The table lists the band gap, lattice parameter a and formation energy of 14 crystals of space group P31m that contain phosphorus, calculated with PBEsol in VASP. The formula alone fixes the mean atomic mass, so it is not a result of the calculations.

\begin{tabular}{lrrrr}
\hline
crystal & mean atomic mass (u) & band gap (eV) & a (Å) & formation energy (eV/atom) \\
\hline
Al5GaP2N4 & 27 & 0.9 & 5.8367 & -0.84 \\
Al2Ga3InP3N3 & 43 & 0.0 & 6.1112 & -0.46 \\
Al3Ga3As2PN3 & 43 & 0.0 & 6.1403 & -0.31 \\
YSc3Ga3In2P9 & 52 & 0.0 & 6.4664 & -0.59 \\
Al5GaP6 & 33 & 1.6 & 6.6806 & -0.54 \\
Sc2AlGa3P5N & 41 & 0.2 & 6.7016 & -0.48 \\
Mg3Si2GeP6 & 32 & 0.0 & 6.7127 & -0.18 \\
Sc2AlGa3P6 & 43 & 1.4 & 6.8516 & -0.53 \\
Zn6P3I2Br & 68 & 0.4 & 6.9364 & -0.35 \\
In6P5N & 71 & 0.0 & 6.9975 & -0.13 \\
Al3Ga3Sb2As3P & 66 & 0.9 & 7.0599 & -0.29 \\
Sr3Zn6Sb3AsP2 & 77 & 0.0 & 7.4271 & -0.53 \\
In6Sb2AsP3 & 92 & 0.0 & 7.4796 & -0.11 \\
Ga3In3Sb5P & 99 & 0.0 & 7.5757 & -0.10 \\
\hline
\end{tabular}

Crystals with a larger lattice parameter a mostly have a higher mean atomic mass. Compare Mg3Si2GeP6 and Al2Ga3InP3N3: Mg3Si2GeP6 has the larger lattice parameter a (6.7127 Å, 6.1112 Å), but the lower mean atomic mass (32 u, 43 u). The 4 crystals that contain antimony have a mean lattice parameter a of 7.3856 Å, the others one of 6.5435 Å. Ga3In3Sb5P has the largest lattice parameter a in the table, 7.5757 Å. Al5GaP2N4 has the smallest lattice parameter a, 5.8367 Å.